## Point defects in crystals that contain indium, calculated defect formation energy, maximum shift of a host atom and outward shift of the neighbours

The table lists the defect formation energy, maximum shift of a host atom and outward shift of the neighbours of 7 point defects in crystals that contain indium, calculated with SevenNet-l3i5 in SevenNet.

| crystal | crystal structure | defect | defect formation energy (eV) | max. shift of a host atom (Å) | mean outward shift of neighbours (Å) |
|---|---|---|---|---|---|
| Sc2Al2InN5 | Cm | In-on-Al antisite (6-fold site), cell of 30 atoms | 3.2 | 0.429 | 0.2 |
| AlInAsP | Pm | In-on-As antisite (site 2 of 3), cell of 24 atoms | 2.2 | 0.261 | 0.2 |
| Sc6In2O | Fm-3m | Sc vacancy, cell of 35 atoms | 1.2 | 0.189 | 0.0 |
| In7SbAs6 | I-4m2 | As-on-In antisite (site 4 of 4), cell of 28 atoms | 1.2 | 0.182 | -0.1 |
| ZnIn2O4 | spinel | Zn vacancy, cell of 27 atoms | 5.9 | 0.158 | 0.2 |
| Sc3In2N5 | C2/m | N vacancy (next to 4 In and 2 Sc), cell of 29 atoms | 1.4 | 0.132 | 0.0 |
| In8As7P | I-42m | P-on-As antisite (site 2 of 3), cell of 32 atoms | -0.1 | 0.069 | -0.1 |

The outward shift of the neighbours and the defect formation energy tend to increase together across the table. The defect formation energy is highest for the Zn vacancy in ZnIn2O4, at 5.9 eV, and lowest for the P-on-As antisite in In8As7P, at -0.1 eV.